Table of minimum direct gap and lattice parameter b for crystals of space group Pm that contain sulfur

Listed here are 12 crystals of space group Pm that contain sulfur together with their minimum direct gap and lattice parameter b, as calculated in VASP at the PBE+D3(BJ) level. The mean atomic mass column is derived from the formula, not from the calculations.

| crystal | mean atomic mass (u) | minimum direct gap (eV) | b (Å) |
|---|---|---|---|
| In4Se3S | 91.0 | 0.38 | 3.999 |
| GeSn3Se3S5 | 68.8 | 0.56 | 3.677 |
| GaInSeS | 73.9 | 0.70 | 3.819 |
| Mo4Te5S3 | 93.2 | 0.92 | 3.337 |
| Mo4TeSeS6 | 65.2 | 1.12 | 3.205 |
| W2Mo2Te5S3 | 107.8 | 0.90 | 3.362 |
| MoSeS | 69.0 | 1.34 | 3.218 |
| Bi3SbTe3S3 | 122.8 | 0.36 | 4.149 |
| Sb4Te4SeS | 110.8 | 0.39 | 4.166 |
| Cd3HgS4 | 83.3 | 0.70 | 4.161 |
| Ga4In4Se7S | 82.7 | 0.44 | 3.873 |
| Ga3In5Se5S3 | 79.6 | 0.59 | 3.860 |

The lattice parameter b ranges from 3.205 Å for Mo4TeSeS6 to 4.166 Å for Sb4Te4SeS. There is a broad tendency for the minimum direct gap to fall as the lattice parameter b rises, with some exceptions. Compare Cd3HgS4 and Ga4In4Se7S: the lattice parameter b is larger for Cd3HgS4 (4.161 Å as opposed to 3.873 Å), yet the minimum direct gap of Cd3HgS4 is larger, at 0.70 eV against 0.44 eV. Splitting the table, the 4 crystals that contain molybdenum give a mean lattice parameter b of 3.280 Å, while the others give 3.963 Å.